Comparison of maximum shift of a host atom and defect formation energy across bismuth vacancies

For 13 bismuth vacancies, the maximum shift of a host atom and defect formation energy were calculated with PBEsol in VASP. The results follow.

| crystal | crystal structure | defect | max. shift of a host atom (Å) | defect formation energy (eV) |
|---|---|---|---|---|
| La2BiO2 | I4/mmm | Bi vacancy, cell of 24 atoms | 0.114 | 1.40 |
| TlBiTeSe | R3m | Bi vacancy, cell of 27 atoms | 0.216 | 2.64 |
| CoBi | NiAs type | Bi vacancy, cell of 31 atoms | 0.097 | 3.33 |
| BiFeO3 | R3c | Bi vacancy, cell of 29 atoms | 0.307 | 3.42 |
| In2BiSb | R3m | Bi vacancy, +0.8% biaxial strain in the (0001) plane, cell of 27 atoms | 0.685 | 1.83 |
| InBi2SbTe6 | – | Bi vacancy (site 2 of 2), sheet, cell of 19 atoms | 1.658 | 2.07 |
| Li2NbBiO6 | R3 | Bi vacancy, cell of 39 atoms | 0.558 | 8.60 |
| Bi2SO2 | I4/mmm | Bi vacancy, cell of 24 atoms | 0.144 | 4.98 |
| K2Hg2BiSb | P-6m2 | Bi vacancy, cell of 23 atoms | 0.210 | 1.03 |
| PdBi | NiAs type | Bi vacancy, cell of 31 atoms | 0.072 | 1.66 |
| ScAl2BiO6 | R3 | Bi vacancy, cell of 39 atoms | 0.218 | 5.22 |
| Ga2InBi2Sb | P3m1 | Bi vacancy (next to 3 Ga and 1 In), cell of 23 atoms | 1.266 | 1.98 |
| ZrCoBi | half-Heusler | Bi vacancy, cell of 23 atoms | 0.047 | 5.00 |

Of all entries, the Bi vacancy in InBi2SbTe6 has the largest maximum shift of a host atom, at 1.658 Å. The Bi vacancy in ZrCoBi has the smallest, at 0.047 Å. Knowing the defect formation energy of a crystal in this table says little about its maximum shift of a host atom. Dividing the table by whether the crystals contain indium gives 3 crystals with a mean maximum shift of a host atom of 1.203 Å and a remainder with a mean of 0.198 Å. The defects carry no charge. Atoms removed or added are exchanged with the pure elements.